Each row is one of 16 crystals of two elements. The columns hold shear modulus, density, volume per atom and longitudinal speed of sound. The values come from r2SCAN calculations run in the unnamed plane-wave code.

```
crystal              shear modulus (GPa)  density (g/cm³)  volume per atom (Å³)  longitudinal speed of sound (km/s)
SiC7 (P3m1)                        355.7              3.4                 6.811                              15.515
CaB6 (Pm-3m)                        91.8              2.5                10.113                              10.619
MoC (NiAs type)                    222.6              8.6                10.452                               8.712
Cr2N (P-31m)                       151.6              6.9                 9.468                               8.627
Si5Ge (C2/m)                        66.8              2.9                20.552                               7.964
RuSi (CsCl type)                   117.2              8.7                12.349                               7.116
MoO3 (Cmcm)                         49.8              4.2                14.290                               6.362
In2O3 (R-3c)                        68.6              7.2                12.751                               6.088
AlRh (NiAs type)                    73.8              7.8                13.864                               6.086
AlAs (rock salt)                    42.8              4.7                18.170                               5.631
NbW3 (P4/mmm)                      126.0             16.4                16.325                               5.238
CdS (rock salt)                     38.7              5.9                20.273                               4.761
PaN (NiAs type)                     59.7             13.3                15.333                               4.576
ZrAg (P4/mmm)                       26.4              8.4                19.605                               4.110
YBi (rock salt)                     35.7              7.8                31.597                               3.678
Rb2O (antifluorite)                 10.5              4.0                25.613                               3.225
```

- The shear modulus ranges from 10.5 GPa for Rb2O to 355.7 GPa for SiC7.
- A higher shear modulus tends to go with a smaller volume per atom.
- NbW3 and In2O3 run against this tendency. The shear modulus of NbW3 is higher, at 126.0 GPa against 68.6 GPa. Yet its volume per atom is larger, at 16.325 Å³ against 12.751 Å³.
- The 3 crystals that contain silicon have a mean shear modulus of 179.9 GPa. The others have a mean of 76.8 GPa.